## Computed values for point defects in crystals that contain selenium: gap between filled and empty levels and maximum atomic spin moment

For 8 point defects in crystals that contain selenium, the gap between filled and empty levels and maximum atomic spin moment were calculated with HSE06+D3(BJ) using VASP, and the results are collected in the following table. The atomic positions and cell shapes were optimized in advance with another method, r2SCAN+D3(BJ).

| crystal | crystal structure | defect | gap between filled and empty levels (eV) | max. spin moment of an atom (μB) |
|---|---|---|---|---|
| MoSe2 | P6_3/mmc | Ru-doped, cell of 24 atoms | 0.000 | 0.81 |
| InSe | R3m | Cr-doped, cell of 28 atoms | 0.000 | 4.07 |
| Ga3Se2S | P3m1 | Bi-doped, cell of 36 atoms | 0.000 | 0.23 |
| AlSe | P6_3mc | Br-doped, cell of 48 atoms | 0.000 | 0.02 |
| Mo2TeSe3 | P-6m2 | Br-doped, cell of 36 atoms | 0.000 | 0.18 |
| HgSe | P3_221 | Bi-doped, cell of 24 atoms | 0.480 | 0.32 |
| InBi3Se6 | Cm | Si-doped, cell of 30 atoms | 0.594 | 0.22 |
| GaSe | P6_3/mmc | Fe-doped, cell of 32 atoms | 0.634 | 3.73 |

Knowing the gap between filled and empty levels of a crystal in this table does not allow a reliable guess at its maximum atomic spin moment.